Each row of the table belongs to one of 14 films that contain titanium and gives electron affinity, minimum direct gap and ionisation energy, calculated with r2SCAN in VASP 6.6.1. The crystal structures were relaxed beforehand with another method, PBE.

| crystal | crystal structure | film | electron affinity (eV) | minimum direct gap (eV) | ionisation energy (eV) |
|---|---|---|---|---|---|
| MgTiO3(001) | C2/m | 17.8 Å | 5.9 | 2.53 | 8.41 |
| Ti3Se2O4(001) | – | 7 Å, Se at the surface | 5.6 | 0.82 | 6.43 |
| TiSnO4(010) | Cmmm | 13.4 Å | 5.5 | 2.20 | 7.66 |
| TiSnS4(110) | Imma | 10.2 Å | 5.4 | 1.10 | 6.52 |
| TiO2(010) | Pbca | 4.6 Å | 4.8 | 3.76 | 8.48 |
| HfTiO4(010) | P2_1/c | 9.5 Å | 4.6 | 3.32 | 7.94 |
| TiWO4(001) | P2_1/c | 5.0 Å | 4.4 | 0.57 | 4.99 |
| TiNiSi(110) | half-Heusler | 7.9 Å | 4.0 | 0.24 | 4.20 |
| MgTi2O5(001) | Cmcm | 15.2 Å | 3.9 | 2.94 | 6.41 |
| ZrTiO4(010) | P2_12_12 | 7.7 Å | 3.7 | 2.98 | 6.72 |
| ZrHfTi2O8(100) | I-4m2 | 3.4 Å | 3.7 | 3.73 | 7.36 |
| HfTiC2(10-10) | R-3m | 3.7 Å | 3.4 | 0.66 | 3.96 |
| MgTiN2(001) | Pnma | 7.1 Å | 2.6 | 1.99 | 4.53 |
| Ba2TiO4(001) | I4/mmm | 20.2 Å | 1.1 | 2.30 | 3.32 |

A tendency is clear: where the ionisation energy is higher, the minimum direct gap is mostly larger too. Ti3Se2O4(001) runs against this: its ionisation energy is higher than that of Ba2TiO4(001) (6.43 eV against 3.32 eV), yet its minimum direct gap, 0.82 eV, is smaller than the 2.30 eV of Ba2TiO4(001). For the 10 crystals that contain oxygen, the mean minimum direct gap comes to 2.52 eV. The other crystals give a mean of 1.00 eV. A clear contrast appears between Ti3Se2O4(001) and MgTi2O5(001): nearly equal in ionisation energy (6.43 eV, 6.41 eV), they differ in minimum direct gap (0.82 eV, 2.94 eV).